Computed elastic constants C11 of crystals that contain sulfur

Calculated values of elastic constants C11 follow for 8 crystals that contain sulfur. Method: PBEsol. Program: VASP 6.6.1. The calculations do not give the mean atomic mass. The formula fixes it. The calculations say nothing about whether all these crystals can be made. Some exist only on paper.

```
crystal            mean atomic mass (u)  C11 (GPa)
B2CS (I-42d)                      16.42      460.9
LaAlS3 (I-4m2)                    52.41      134.6
Zn3TeSeS (P3m1)                   72.46      106.6
SrLi2GeS4 (I-42m)                 37.80       88.2
K3NaS2O8 (P-3m1)                  23.74       66.8
Hg2TeS (I-42d)                   140.21       60.9
Pb2SeS (P3m1)                    131.36       55.2
Pb4TeSeS2 (P3m1)                 137.44       48.5
```

Crystals with a higher elastic constant C11 mostly have a lower mean atomic mass. The trend fails for LaAlS3 and K3NaS2O8. Of the two, LaAlS3 has the higher elastic constant C11, at 134.6 GPa against 66.8 GPa. Yet its mean atomic mass of 52.41 u is higher than the 23.74 u of K3NaS2O8. B2CS has the highest elastic constant C11 in the table, at 460.9 GPa. Pb4TeSeS2 has the lowest, at 48.5 GPa.